# Maximum zone-centre phonon frequency without LO shift, minimum optical phonon frequency, formation energy and minimum direct gap of crystals that contain potassium

We report the maximum zone-centre phonon frequency without LO shift, minimum optical phonon frequency, formation energy and minimum direct gap of 6 crystals that contain potassium, calculated at the PBE+D3(BJ) level with CP2K 2026.2.

| crystal | structure | max. phonon at Γ, no LO shift (cm⁻¹) | min. optical phonon at Γ (cm⁻¹) | formation energy (eV/atom) | minimum direct gap (eV) |
|---|---|---|---|---|---|
| K2BaS2 | P-3m1 | 203.5 | 84.3 | -1.59 | 2.840 |
| KBiO2 | R-3m | 395.0 | 60.9 | -1.37 | 1.666 |
| K8SeS3 | Pm-3m | 182.4 | 74.5 | -1.16 | 2.362 |
| KBiO3 | R-3c | 587.3 | 76.1 | -1.13 | 0.194 |
| K8SeO3 | Pm-3m | 243.4 | -41.5 | -1.08 | 1.576 |
| K8Te3Se | Pm-3m | 149.1 | 57.2 | -1.04 | 2.186 |

The formation energy is highest for K8Te3Se (-1.04 eV/atom) and lowest for K2BaS2 (-1.59 eV/atom). As a general tendency, the formation energy is lower in crystals whose minimum optical phonon frequency is higher. An exception appears for KBiO3 and KBiO2, where KBiO3 has the higher minimum optical phonon frequency (76.1 cm⁻¹ against 60.9 cm⁻¹) but a higher formation energy (-1.13 eV/atom against -1.37 eV/atom). On average, the formation energy is -1.09 eV/atom for the 3 crystals that contain selenium and -1.36 eV/atom for the others.

Negative entries in the table of phonon frequencies stand for imaginary frequencies. Where they occur, the structure is not stable in the form considered.